## Crystals that contain boron: effective electron mass and volume per atom

The table below lists 11 crystals that contain boron with their effective electron mass and volume per atom, all of them calculated with PBEsol in Quantum ESPRESSO.

```
crystal,structure,electron mass (mₑ),volume per atom (Å³)
Al2BBiO6,C2,0.85,11.9
KAgB2H8,P3m1,0.75,12.8
Al2GaB5N8,Pm,0.52,7.7
Al3Ga2B3N8,Pm,0.44,8.8
Ga3B3AsN5,Cm,0.39,11.2
NaBBr4,Cmcm,0.38,30.1
B6O,R-3m,0.34,7.3
Al6GaBN8,Pm,0.34,10.0
Al3In2B3N8,Pm,0.32,9.6
GaBP2,R3m,0.31,15.6
B3AsN2,I-4m2,0.26,8.1
```

Al2BBiO6 comes out with the largest effective electron mass in the table, 0.85 mₑ, while B3AsN2 has the smallest, 0.26 mₑ. Knowing the effective electron mass of a crystal here doesn't tell you much about its volume per atom, since the two aren't related in any obvious way. Keep in mind that the calculations say nothing about whether each crystal can be made, and some of these exist only on paper.